## Minimum direct gap and density across crystals that contain strontium

We worked through 10 crystals that contain strontium in Quantum ESPRESSO 7.5, computing the minimum direct gap and density of each with PBEsol, and the results went into the table below.

```
crystal             minimum direct gap (eV)  density (g/cm³)
SrLiAlF6 (P312)                        7.47              3.4
SrCN2 (R-3m)                           4.20              3.1
SrZrAl2O6 (R32)                        3.60              5.4
SrZrAl2O6 (Imm2)                       3.50              5.3
SrCaSb4O12 (P-31m)                     2.98              5.3
BaSrScNbO6 (R3)                        2.97              5.7
BaSr4O5 (Immm)                         2.44              5.3
K2Sr3La2O7 (Immm)                      2.24              4.8
SrTi2PbO6 (Imm2)                       2.21              6.7
Sr2AuSb (Heusler)                      0.67              7.0
```

As a tendency rather than a strict rule, the crystals with the larger minimum direct gaps had the lower densities. Take SrZrAl2O6 (R32) and K2Sr3La2O7. SrZrAl2O6 (R32) had a larger minimum direct gap (3.60 eV vs. 2.24 eV) but a higher density (5.4 g/cm³ vs. 4.8 g/cm³), which went against the trend. Of all the crystals, Sr2AuSb had the highest density, 7.0 g/cm³, and SrCN2 had the lowest density, 3.1 g/cm³.